## Transverse speed of sound, mean nearest-neighbour distance and Young's modulus for a set of crystals of three elements

For 9 crystals of three elements, the table gives the transverse speed of sound, mean nearest-neighbour distance and Young's modulus. The calculations used PET-OMat-S as implemented in UPET. The mean atomic mass follows directly from the formula and was not calculated.

```
crystal,structure,transverse speed of sound (km/s),mean nearest-neighbour distance (Å),Young's modulus (GPa),mean atomic mass (u)
Ta3NbC4,P4/mmm,3.727,2.22,441.2,85.5
Hf3Ge3N8,C2,2.238,1.90,108.7,61.8
LuIn3C3,P6_3/mmc,2.874,2.32,165.6,79.4
Mn2CoNi,P4/mmm,3.066,2.49,192.8,56.9
LuScOs4,P6_3mc,1.964,2.74,167.1,163.5
AlCuIr,Pmmm,2.457,2.52,151.8,94.2
LuBO3,R-3c,3.146,1.56,176.8,46.8
Cd5PbS6,C2/m,2.199,2.71,76.0,80.1
ScHfCo2,Pm-3m,2.569,2.70,155.2,85.3
```

Ta3NbC4 has the highest Young's modulus, at 441.2 GPa, and Cd5PbS6 the lowest, at 76.0 GPa. In general, a higher transverse speed of sound goes with a higher Young's modulus, with some exceptions. AlCuIr and LuScOs4 go against this tendency. The transverse speed of sound of AlCuIr is higher (2.457 km/s against 1.964 km/s), yet its Young's modulus is lower (151.8 GPa against 167.1 GPa).